This table gives calculated band gap, surface energy and electron affinity of 8 films that contain nitrogen. The calculations were done with r2SCAN in VASP 6.6.1.

```
crystal         crystal structure    film  band gap (eV)  surface energy (J/m²)  electron affinity (eV)
AlN(10-10)               wurtzite  13.5 Å          3.228                    2.4                     2.6
Hf2N2O(101)                I4/mmm  11.2 Å          2.762                    1.2                     2.4
GaBN2(11-20)                 P3m1   8.6 Å          2.446                    0.6                     2.9
In2AsN(100)                Pmn2_1   5.8 Å          0.865                    0.6                     4.5
GeSnN2(010)                  Ima2  11.5 Å          0.808                    1.2                     3.7
In5P3N2(11-20)                R3m   5.8 Å          0.690                    0.7                     4.5
InN(110)              zinc blende  10.6 Å          0.557                    1.5                     4.8
YSc4N5(001)                  I4/m   9.1 Å          0.549                    1.2                     2.9
```

Electron affinity and surface energy do not appear to be linked in any clear way here.